Table of lattice parameter a, elastic constant C11 and elastic constant C12 for crystals of space group P3m1 that contain tellurium

For 11 crystals of space group P3m1 that contain tellurium I calculated the lattice parameter a, elastic constant C11 and elastic constant C12 with SevenNet-l3i5, using SevenNet, and collected the results below.

| crystal | a (Å) | C11 (GPa) | C12 (GPa) |
|---|---|---|---|
| HgPbTe2 | 4.7387 | 33.40 | 18.5 |
| CdPbTe2 | 4.7037 | 35.30 | 21.5 |
| ZnPbTe2 | 4.4358 | 42.07 | 20.1 |
| Zn2CdHg3Te6 | 4.5871 | 51.70 | 30.1 |
| MgZn2CdTe4 | 4.4996 | 57.55 | 30.0 |
| Mn2HgTe2Se | 4.4927 | 58.12 | 35.5 |
| Zn5SnTe6 | 4.3811 | 59.35 | 33.7 |
| ZnHgTeSe | 4.3913 | 59.71 | 33.8 |
| Mn4Hg2TeSe5 | 4.3745 | 59.91 | 43.8 |
| GaIn2Te2Se | 4.2941 | 67.64 | 30.4 |
| Zn3TeSeS | 4.0979 | 74.03 | 42.9 |

On the whole, elastic constant C11 goes down as lattice parameter a goes up: where the lattice parameter a is larger, the elastic constant C11 tends to be lower. This does not hold for MgZn2CdTe4 and ZnPbTe2, though: the lattice parameter a of MgZn2CdTe4 is larger (4.4996 Å compared with 4.4358 Å), yet its elastic constant C11 is higher than that of ZnPbTe2 (57.55 GPa compared with 42.07 GPa). Down one group: ZnPbTe2 4.4358 Å, CdPbTe2 4.7037 Å, HgPbTe2 4.7387 Å. The lattice parameter a increases at each step.